## Summary of density of states near the Fermi level and product of resistivity and mean free path for crystals of space group I4/mmm

For 14 crystals of space group I4/mmm we calculated the density of states near the Fermi level and product of resistivity and mean free path with r2SCAN in the unnamed plane-wave code. The values are set out in the following table. The mean atomic mass is derived from the formula, not from the calculations.

```
crystal   DOS within 0.2 eV of the Fermi level (states/eV per atom)  mean atomic mass (u)  resistivity × mean free path (×10⁻¹⁶ Ω m²)
Al3Os2                                                          0.3                 92.28                                        16.0
CaCu2Ge2                                                        0.3                 62.49                                        12.6
Ti2AlCu                                                         1.1                 46.57                                         7.6
LaRh2B2C                                                        0.3                 63.06                                        14.6
LaIr2Si2                                                        0.3                115.90                                        18.8
YPd2Si2                                                         0.5                 71.58                                        11.3
Ti3Cu2                                                          1.0                 54.14                                         9.4
NbW2                                                            0.4                153.53                                         9.7
W2Mo                                                            0.5                154.54                                         8.0
V2Al                                                            0.8                 42.96                                        10.6
TaPt2                                                           0.4                190.37                                        14.3
LaAu2Ge2                                                        0.3                135.62                                        17.5
Ni3Sn                                                           0.6                 73.70                                         9.3
CuPd2                                                           1.1                 92.13                                         7.8
```

For product of resistivity and mean free path, the extremes are LaIr2Si2 at 18.8 ×10⁻¹⁶ Ω m² and Ti2AlCu at 7.6 ×10⁻¹⁶ Ω m², the former being the largest and the latter the smallest in the table. On the whole, crystals with a higher density of states near the Fermi level have a smaller product of resistivity and mean free path. V2Al and W2Mo are an exception: the density of states near the Fermi level of V2Al is higher (0.8 states/eV per atom against 0.5 states/eV per atom), but its product of resistivity and mean free path of 10.6 ×10⁻¹⁶ Ω m² is larger than that of W2Mo (8.0 ×10⁻¹⁶ Ω m²).